**Ionisation energy and minimum direct gap of films with (001) faces**

This table covers 9 films with (001) faces. For each, it gives the ionisation energy and minimum direct gap, calculated with PBEsol in GPAW 26.7.0.

```
crystal     crystal structure                     film  ionisation energy (eV)  minimum direct gap (eV)
PbSe(001)           rock salt                   15.4 Å                     4.4                    0.543
PtSnS(001)              P2_13                    6.1 Å                     5.5                    0.882
CdS2(001)                Pa-3                   15.7 Å                     4.9                    1.373
Ge(001)              P4_32_12          5.3 Å, H-capped                     5.2                    2.025
ZrO2(001)                Pnma                    6.5 Å                     6.7                    3.702
PbF2(001)          P2_12_12_1                   16.1 Å                     6.4                    4.163
CaBr2(001)               Pnnm                    8.6 Å                     6.8                    4.523
CsCl(001)           rock salt                   10.3 Å                     5.8                    4.745
CaCl2(001)                  –  10 Å, Ca at the surface                     6.8                    5.112
```

The minimum direct gap largely follows the ionisation energy. Crystals with a higher ionisation energy mostly show a larger minimum direct gap. ZrO2(001) and CsCl(001) go against this trend. The ionisation energy of ZrO2(001) is higher (6.7 eV against 5.8 eV). Yet its minimum direct gap is smaller: 3.702 eV against 4.745 eV.